## Band gaps of crystals of space group Pnnm

For 6 crystals of space group Pnnm I calculated the band gaps with PBE0, using Quantum ESPRESSO, and collected the results below. Before these calculations, the structures had been relaxed with PBEsol. Mean atomic mass comes from the formula alone, not from the calculations.

```
crystal  band gap (eV)  mean atomic mass (u)
CaCl2             7.85                 36.99
SrCl2             7.43                 52.84
ZnCl2             5.42                 45.43
FeP2              2.26                 39.26
OsP2              2.12                 84.06
RuP2              1.82                 54.34
```

Of all the crystals here, RuP2 has the smallest band gap, 1.82 eV, and CaCl2 the largest, 7.85 eV. Crystals with a higher mean atomic mass mostly have a smaller band gap, though not in every case. Compare SrCl2 and FeP2: SrCl2 has a mean atomic mass of 52.84 u and FeP2 one of 39.26 u, so SrCl2 has the higher mean atomic mass. Its band gap is larger, though: 7.43 eV for SrCl2, 2.26 eV for FeP2. Splitting the table: 3 crystals contain chlorine, and their mean band gap is 6.90 eV, against 2.07 eV for the remaining ones.